**Films with (11-20) faces: band gap and surface energy**

The table covers 10 films with (11-20) faces. Each row gives the band gap and surface energy as calculated with PBEsol in VASP 6.6.1.

| crystal | crystal structure | film | band gap (eV) | surface energy (J/m²) |
|---|---|---|---|---|
| Zn2HgTe3(11-20) | P3m1 | 4.4 Å | 1.85 | 0.21 |
| NaSbTe2(11-20) | R-3m | 4.4 Å | 1.31 | 0.24 |
| Cd4HgTe5(11-20) | R3m | 9.2 Å | 1.20 | 0.24 |
| Rb4PdPtC4(11-20) | P-3m1 | 5.3 Å | 0.83 | 0.24 |
| ZnCuSe2(11-20) | R3m | 3.9 Å | 0.00 | 0.43 |
| AuSbTe2(11-20) | R3m | 8.3 Å | 0.00 | 0.49 |
| Al2BAs3(11-20) | P3m1 | 7.6 Å | 0.77 | 0.63 |
| NiS(11-20) | NiAs type | 8.5 Å | 0.00 | 0.66 |
| GaN(11-20) | R-3m | 4.7 Å | 0.00 | 1.46 |
| NiPt(11-20) | R-3m | 9.4 Å | 0.00 | 2.37 |

There is a tendency for the surface energy to be lower where the band gap is larger. Al2BAs3(11-20) has a larger band gap than ZnCuSe2(11-20) (0.77 eV vs. 0.00 eV), yet the surface energy of Al2BAs3(11-20) is higher: 0.63 J/m² vs. 0.43 J/m². Of these crystals, 4 contain tellurium. Their mean surface energy is 0.29 J/m², while the others have a mean of 0.96 J/m². NiPt(11-20) has the highest surface energy in the table at 2.37 J/m², and Zn2HgTe3(11-20) the lowest surface energy at 0.21 J/m².